## Table: formation energy, volume per atom and density for crystals that contain tantalum

Below are calculated formation energy, volume per atom and density for 12 crystals that contain tantalum. The method throughout is MACE-MPA-0, and the code is MACE. Unlike the other columns, the mean atomic mass is simply worked out from the formula.

| crystal | formation energy (eV/atom) | volume per atom (Å³) | mean atomic mass (u) | density (g/cm³) |
|---|---|---|---|---|
| ZrHfTaO6 (P3m1) | −3.25 | 10.894 | 60.74 | 9.3 |
| Hf2Ta3O10 (C2/m) | −2.98 | 10.608 | 70.65 | 11.1 |
| Sr2TaInO6 (C2/m) | −2.84 | 13.912 | 56.70 | 6.8 |
| TaSbO4 (Pnna) | −2.42 | 14.274 | 61.12 | 7.1 |
| Ti2TaC3 (Immm) | −0.86 | 10.515 | 52.12 | 8.2 |
| Ta2Nb4C3N3 (P3m1) | −0.78 | 11.092 | 67.63 | 10.1 |
| Ta3WC4 (C2/m) | −0.44 | 11.034 | 96.84 | 14.6 |
| TaCo2 (cubic Laves) | −0.22 | 12.747 | 99.61 | 13.0 |
| Ta3Mo5 (Pmmm) | −0.11 | 16.565 | 127.82 | 12.8 |
| Ta2NbC3 (Ima2) | −0.09 | 12.412 | 81.81 | 10.9 |
| TaCo3CuW (R3m) | 0.01 | 12.585 | 100.86 | 13.3 |
| TaW3 (Pm-3n) | 0.11 | 16.718 | 183.12 | 18.2 |

The highest formation energy belongs to TaW3, with 0.11 eV/atom, and the lowest formation energy to ZrHfTaO6, with −3.25 eV/atom. There is a rough trend in the table: a higher formation energy mostly comes with a higher mean atomic mass. An exception to watch for is Ti2TaC3. Its formation energy of −0.86 eV/atom is above the −2.98 eV/atom of Hf2Ta3O10, and still its mean atomic mass (52.12 u) is lower than that of Hf2Ta3O10 (70.65 u). Ta2NbC3 and TaCo2 likewise do not follow the tendency. Although Ta2NbC3 has the higher formation energy of the two (−0.09 eV/atom versus −0.22 eV/atom), Ta2NbC3 has a lower mean atomic mass, with 81.81 u versus 99.61 u for TaCo2. The 4 crystals that contain oxygen have a mean formation energy of −2.87 eV/atom. The others average −0.30 eV/atom.